# Minimum direct gap and effective electron mass of crystals that contain hafnium

Listed below are the minimum direct gap and effective electron mass of 13 crystals that contain hafnium, as calculated using PBE and the VASP code. These calculations were performed on structures relaxed earlier with PBEsol. The values of the mean atomic mass derive from the formula of each crystal, not from the calculations.

| crystal | minimum direct gap (eV) | mean atomic mass (u) | electron mass (mₑ) |
|---|---|---|---|
| Sr2HfTiO6 (P4/m) | 2.70 | 49.76 | 0.669 |
| Zr2HfSnSe8 (I-4) | 0.64 | 92.62 | 0.566 |
| ZrHfGe2O8 (I-4) | 4.22 | 45.25 | 0.868 |
| Zr2HfSnS8 (I-4) | 1.15 | 61.34 | 0.527 |
| HfSnPb2O6 (Pmm2) | 2.52 | 80.76 | 0.344 |
| ZrHfSn2Se8 (C2) | 0.90 | 94.91 | 0.643 |
| Hf2SiSnO8 (I-4m2) | 3.59 | 52.65 | 0.542 |
| ZrHf3O8 (Pmm2) | 4.55 | 62.89 | 0.858 |
| HfGeO4 (I-4m2) | 3.33 | 52.52 | 0.510 |
| HfMoO5 (Pmn2_1) | 0.82 | 50.63 | 1.080 |
| HfSiSn2O8 (Cmm2) | 2.09 | 47.67 | 0.317 |
| BaSrHf2O6 (Amm2) | 3.08 | 67.79 | 0.579 |
| Hf3Si3N8 (P-6) | 2.35 | 52.27 | 0.437 |

The largest effective electron mass in the table is that of HfMoO5, at 1.080 mₑ, whereas HfSiSn2O8, at 0.317 mₑ, has the smallest. The minimum direct gap and the effective electron mass appear to be unrelated in this table.